The following table gives minimum direct gap and electron affinity for each of 13 films with (11-20) faces, as calculated at the r2SCAN+rVV10 level in VASP 6.6.1. The crystal structures used here had been relaxed beforehand with PBEsol.

```
crystal,crystal structure,film,minimum direct gap (eV),electron affinity (eV)
MgSnN2(11-20),R3m,5.1 Å,0.5,4.8
Hg2TeSe(11-20),R3m,11.2 Å,0.5,4.7
GeSnTeSe(11-20),R3m,6.3 Å,0.6,4.2
Pb5Te4Se(11-20),R-3m,9.0 Å,1.2,3.8
AlGaInAs3(11-20),P3m1,8.2 Å,1.6,4.0
Ge3Sn(11-20),R3m,"6.3 Å, H-capped",1.7,3.5
CdPbTeSe(11-20),R3m,4.3 Å,2.3,3.4
YCuO2(11-20),R-3m,7.0 Å,2.6,1.7
Zn2SeS(11-20),R3m,7.8 Å,2.7,3.4
AlBN2(11-20),P3m1,5.7 Å,2.7,2.6
SnC(11-20),wurtzite,"7.1 Å, H-capped",2.9,2.1
MgZnSe2(11-20),P3m1,8.2 Å,3.0,3.4
K3Ca3Se2C3O7F3(11-20),–,"8 Å, Se at the surface",3.3,2.0
```

When the crystals are compared pairwise, the one with the larger minimum direct gap mostly has the smaller electron affinity. An exception is found in MgZnSe2(11-20) and YCuO2(11-20). The minimum direct gap is 3.0 eV for MgZnSe2(11-20) and 2.6 eV for YCuO2(11-20), so MgZnSe2(11-20) has the larger minimum direct gap, while its electron affinity, 3.4 eV, is larger than that of YCuO2(11-20), 1.7 eV.